For 10 films with (110) faces, density of states near the Fermi level and net spin moment per atom were calculated with LDA, using FLEUR. The results are tabulated below. All structures were relaxed with PBEsol before these calculations.

| crystal | crystal structure | film | DOS within 0.2 eV of the Fermi level (states/eV per atom) | net moment per atom (μB) |
|---|---|---|---|---|
| Al5Fe2Ni7(110) | – | 14 Å, Fe at the surface | 0.7 | 0.49 |
| MnCo(110) | CsCl type | 9.9 Å | 1.3 | 1.87 |
| FePt(110) | P4/mmm | 7.6 Å | 1.2 | 1.62 |
| MnFe(110) | CsCl type | 5.9 Å | 1.7 | 1.46 |
| TiFeRu2(110) | – | 9 Å, Fe at the surface | 0.9 | 0.84 |
| NiPt(110) | P4/mmm | 7.6 Å | 1.8 | 0.36 |
| Ni4AuPt(110) | – | 8 Å, Au at the surface | 1.7 | 0.46 |
| V2MnFe(110) | P4/mmm | 4.0 Å | 1.1 | 0.00 |
| Ni(110) | fcc | 7.3 Å | 1.9 | 0.65 |
| FeNi(110) | P4/mmm | 8.7 Å | 1.0 | 1.62 |

No clear link between density of states near the Fermi level and net spin moment per atom appears in these data.